## Minimum optical phonon frequency, volume per atom and maximum zone-centre phonon frequency without LO shift of crystals of space group P-3m1

This table records the minimum optical phonon frequency, volume per atom and maximum zone-centre phonon frequency without LO shift obtained for 16 crystals of space group P-3m1. All values were calculated with r2SCAN in the unnamed code.

```json
[
  {"crystal": "Ta2NbO6", "min. optical phonon at Γ (cm⁻¹)": -278, "volume per atom (Å³)": 10.19, "max. phonon at Γ, no LO shift (cm⁻¹)": 623.2},
  {"crystal": "LiAgB2C2", "min. optical phonon at Γ (cm⁻¹)": -94, "volume per atom (Å³)": 8.75, "max. phonon at Γ, no LO shift (cm⁻¹)": 1123.2},
  {"crystal": "Sn3TeS2", "min. optical phonon at Γ (cm⁻¹)": -80, "volume per atom (Å³)": 26.89, "max. phonon at Γ, no LO shift (cm⁻¹)": 218.3},
  {"crystal": "Hg2SnS3", "min. optical phonon at Γ (cm⁻¹)": -39, "volume per atom (Å³)": 21.89, "max. phonon at Γ, no LO shift (cm⁻¹)": 204.9},
  {"crystal": "ScInW2O8", "min. optical phonon at Γ (cm⁻¹)": 25, "volume per atom (Å³)": 17.99, "max. phonon at Γ, no LO shift (cm⁻¹)": 1013.0},
  {"crystal": "Ge3Sn", "min. optical phonon at Γ (cm⁻¹)": 40, "volume per atom (Å³)": 25.81, "max. phonon at Γ, no LO shift (cm⁻¹)": 279.0},
  {"crystal": "Ga3Ag2", "min. optical phonon at Γ (cm⁻¹)": 44, "volume per atom (Å³)": 18.68, "max. phonon at Γ, no LO shift (cm⁻¹)": 163.4},
  {"crystal": "CuAg3Sn4", "min. optical phonon at Γ (cm⁻¹)": 48, "volume per atom (Å³)": 21.96, "max. phonon at Γ, no LO shift (cm⁻¹)": 198.0},
  {"crystal": "BaCd2As2", "min. optical phonon at Γ (cm⁻¹)": 57, "volume per atom (Å³)": 27.70, "max. phonon at Γ, no LO shift (cm⁻¹)": 162.6},
  {"crystal": "CuPd3Sn4", "min. optical phonon at Γ (cm⁻¹)": 67, "volume per atom (Å³)": 19.72, "max. phonon at Γ, no LO shift (cm⁻¹)": 205.1},
  {"crystal": "In2CuAu", "min. optical phonon at Γ (cm⁻¹)": 92, "volume per atom (Å³)": 20.42, "max. phonon at Γ, no LO shift (cm⁻¹)": 201.0},
  {"crystal": "Co2NiSi6", "min. optical phonon at Γ (cm⁻¹)": 104, "volume per atom (Å³)": 12.60, "max. phonon at Γ, no LO shift (cm⁻¹)": 418.1},
  {"crystal": "Zr2HfN3", "min. optical phonon at Γ (cm⁻¹)": 120, "volume per atom (Å³)": 11.91, "max. phonon at Γ, no LO shift (cm⁻¹)": 518.5},
  {"crystal": "YScAl2O6", "min. optical phonon at Γ (cm⁻¹)": 126, "volume per atom (Å³)": 11.03, "max. phonon at Γ, no LO shift (cm⁻¹)": 835.9},
  {"crystal": "Mg3P2", "min. optical phonon at Γ (cm⁻¹)": 148, "volume per atom (Å³)": 19.44, "max. phonon at Γ, no LO shift (cm⁻¹)": 344.8},
  {"crystal": "Al3Ru2", "min. optical phonon at Γ (cm⁻¹)": 152, "volume per atom (Å³)": 15.32, "max. phonon at Γ, no LO shift (cm⁻¹)": 370.6}
]
```

At 27.70 Å³, BaCd2As2 showed the largest volume per atom of the table. LiAgB2C2 showed the smallest volume per atom, at 8.75 Å³. Crystals with a larger volume per atom mostly had a lower maximum zone-centre phonon frequency without LO shift. One exception was Ge3Sn: its volume per atom was larger than that of Ga3Ag2 (25.81 Å³ against 18.68 Å³), yet its maximum zone-centre phonon frequency without LO shift was higher (279.0 cm⁻¹ against 163.4 cm⁻¹). The mean volume per atom was 23.25 Å³ for the 5 crystals that contain tin, and 15.82 Å³ for the rest. Negative entries among the phonon frequencies in the table represented imaginary frequencies. They were interpreted to mean that the crystal was not stable in the structure used for the calculation. It was not shown by calculations of this kind that all of these crystals can be made, and some exist only on paper.